**Computed defect formation energy and maximum shift of a host atom of lithium interstitials**

Here we look at 11 lithium interstitials. For each one the table gives defect formation energy and maximum shift of a host atom, calculated with PET-MAD-S 1.6 using UPET 0.3.1.

| crystal | crystal structure | defect | defect formation energy (eV) | max. shift of a host atom (Å) |
|---|---|---|---|---|
| SiGe3Sn4 | P3m1 | Li interstitial, cell of 33 atoms | -0.5 | 0.05 |
| SiGe3 | P3m1 | Li interstitial, cell of 37 atoms | -0.2 | 0.06 |
| TaSiC2 | P6_3mc | Li interstitial, cell of 33 atoms | 0.8 | 0.08 |
| MgZnO2 | P3m1 | Li interstitial, cell of 33 atoms | 0.1 | 0.13 |
| ZnCuS2 | P3m1 | Li interstitial, +2% biaxial strain in the (0001) plane, cell of 37 atoms | -2.2 | 0.13 |
| Nb2AsP | Cc | Li interstitial, cell of 33 atoms | 0.6 | 0.16 |
| SiGeO4 | C222_1 | Li interstitial, cell of 25 atoms | -1.6 | 0.17 |
| Zn3P2 | P4_2/nmc | Li interstitial, cell of 41 atoms | -0.8 | 0.18 |
| Ba2MgP2 | Ibam | Li interstitial, cell of 31 atoms | 0.0 | 0.33 |
| LiRh | WC type | Li interstitial, cell of 37 atoms | 1.0 | 0.43 |
| Ba2CuHgO4 | P4/mmm | Li interstitial, cell of 33 atoms | -0.4 | 1.50 |

Put the maximum shift of a host atom column next to the defect formation energy column and no pattern appears. In this set there is no clear link between them. For the maximum shift of a host atom, a mean of 0.60 Å holds for the 3 crystals that contain oxygen, and a mean of 0.18 Å for the others. The defects are neutral. Their energies are for atoms exchanged with the pure elements.